Computed electron affinity, band gap and ionisation energy of films with (010) faces

The following table covers 16 films with (010) faces. It shows their calculated electron affinity, band gap and ionisation energy, obtained with WC in GPAW 26.7.0. These results rest on structures relaxed with PBEsol, which is another method than the one used here.

```
crystal	crystal structure	film	electron affinity (eV)	band gap (eV)	ionisation energy (eV)
NaLiAl2O4(010)	C2/m	7.1 Å	2.11	3.2	5.3
YGa2InN4(010)	–	12 Å, Y at the surface	2.23	0.8	3.0
ScAlInN3(010)	Imm2	8.9 Å	2.83	1.6	4.4
Si5Sn(010)	Imm2	5.9 Å, H-capped	3.13	1.1	4.3
Sb4Te3Se3(010)	C2/m	4.1 Å	3.30	1.3	4.6
GaIn2As2P(010)	Cm	4.2 Å	3.50	1.7	5.2
Sb4Te5Se(010)	C2/m	4.2 Å	3.70	1.1	4.8
In3SbAsP(010)	Imm2	10.9 Å	4.04	0.5	4.6
Ga2InP3(010)	Imm2	17.7 Å	4.47	0.8	5.3
Cd3Se2S(010)	Imm2	19.1 Å	4.75	1.0	5.7
Al2GaIn2P5(010)	Cm	6.0 Å	4.88	0.6	5.4
Zn3CdO4(010)	Cm	8.3 Å	4.95	1.0	5.9
Ta2O5(010)	Cmmm	19.5 Å	4.96	0.7	5.7
Al2GaP3(010)	Imm2	5.8 Å	5.06	0.5	5.5
TiO2(010)	Pbca	13.8 Å	5.63	2.2	7.8
GeSnO4(010)	Cmmm	6.6 Å	6.33	1.3	7.6
```

The highest ionisation energy in this set belongs to TiO2(010), and the lowest ionisation energy belongs to YGa2InN4(010). Their values are 7.8 eV and 3.0 eV. Sorting the rows by electron affinity reveals a pattern. Crystals whose electron affinity is larger tend to have an ionisation energy that is higher, though not in every case. The tendency does not hold everywhere. Take Sb4Te3Se3(010) and NaLiAl2O4(010). The electron affinity of Sb4Te3Se3(010) is 3.30 eV and that of NaLiAl2O4(010) is 2.11 eV, so Sb4Te3Se3(010) has the larger electron affinity. Even so, the ionisation energy of Sb4Te3Se3(010) is lower than that of NaLiAl2O4(010), 4.6 eV compared with 5.3 eV. A further exception comes from In3SbAsP(010) and GaIn2As2P(010). Here In3SbAsP(010) has a larger electron affinity of 4.04 eV, while GaIn2As2P(010) has 3.50 eV. Even so, the ionisation energy of In3SbAsP(010) is lower: 4.6 eV against 5.2 eV. Of the crystals in the table, 5 contain oxygen. These have a mean ionisation energy of 6.5 eV. The other crystals have a mean of 4.8 eV.